# Computed mean nearest-neighbour distance and band gap of crystals that contain hydrogen

We calculated the mean nearest-neighbour distance and band gap of 13 crystals that contain hydrogen. The method was LDA, and the program was GPAW. The results fill the table below.

\begin{tabular}{lrr}
\hline
crystal & mean nearest-neighbour distance (Å) & band gap (eV) \\
\hline
AlH2N (P3m1) & 1.33 & 4.2 \\
GaH2N (P3m1) & 1.32 & 3.4 \\
InH2N (P3m1) & 1.39 & 1.9 \\
BaZnFeH6 (F-43m) & 1.78 & 1.4 \\
BaMgFeH6 (F-43m) & 1.79 & 1.3 \\
Sr2FeH6 (Fm-3m) & 1.81 & 1.1 \\
SrGaGeH (P3m1) & 2.11 & 0.3 \\
TaH2 (fluorite) & 1.93 & 0.0 \\
CaNiH3 (cubic perovskite) & 1.86 & 0.0 \\
Na2H (CdI2 type) & 2.40 & 0.0 \\
VH2 (fluorite) & 1.79 & 0.0 \\
TiH2 (fluorite) & 1.88 & 0.0 \\
CaSnH4 (P-6m2) & 2.27 & 0.0 \\
\hline
\end{tabular}

- The band gap and the mean nearest-neighbour distance tend to move in opposite directions. Where the band gap is larger, the mean nearest-neighbour distance is usually smaller.
- The tendency does not hold for SrGaGeH and VH2. With 0.3 eV against 0.0 eV, SrGaGeH has the larger band gap, but with 2.11 Å against 1.79 Å, its mean nearest-neighbour distance is larger.
- On average, the band gap is 3.2 eV for the 3 crystals that contain nitrogen, and 0.4 eV for the others.
- The band gap drops steadily in the series AlH2N 4.2 eV, GaH2N 3.4 eV, InH2N 1.9 eV. Each step replaces one element with the next one down the same group.